This table gathers calculated values of the net spin moment per atom and formation energy for 18 crystals of four elements. All of them come from PBE calculations run in VASP 6.6.1.

| crystal | net moment per atom (μB) | formation energy (eV/atom) |
|---|---|---|
| LiCr2InF8 (I422) | 0.67 | -2.40 |
| TaAl2Fe4Ni5 (P4/mmm) | 0.69 | -0.28 |
| HfMn6Al2Ga4 (Immm) | 0.65 | -0.20 |
| LiCuPO4 (R-3) | 0.00 | -1.73 |
| Mn5Fe5Si2C2 (Cmcm) | 1.05 | -0.16 |
| Sr3Co2Au6Sn3 (C2/m) | 0.18 | -0.35 |
| CaMnAl3Pt6 (P6_3/mmc) | 0.00 | -0.75 |
| Zn4Cr4Ni3Pt (Amm2) | 0.00 | 0.04 |
| TiFe2Pt3Rh2 (Ibam) | 0.85 | -0.39 |
| Mn6Fe7Mo4C5 (Cm) | 0.04 | -0.01 |
| Sr2NiPd2Bi4 (I4/mmm) | 0.00 | -0.52 |
| Li4Fe3MoP4 (Amm2) | 0.24 | -0.60 |
| La2Mn3CuGe4 (P-4m2) | 0.35 | -0.48 |
| Mn3CoNiPd (P4mm) | 2.27 | -0.08 |
| In4Ni10Re5Sb (R-3m) | 0.38 | 0.33 |
| V2Cr2BP2 (P-62m) | 0.09 | -0.52 |
| Ca2Mn2SbAs2 (C2/m) | 0.00 | -0.65 |
| SrFePd3C (Pnma) | 0.00 | -0.01 |

Among all entries, In4Ni10Re5Sb shows the highest formation energy and LiCr2InF8 the lowest formation energy, with values of 0.33 eV/atom and -2.40 eV/atom respectively. The values for net spin moment per atom and formation energy appear unrelated in this table. If the crystals that contain lithium are taken separately, their 3 values of formation energy average -1.58 eV/atom, whereas the others average -0.27 eV/atom.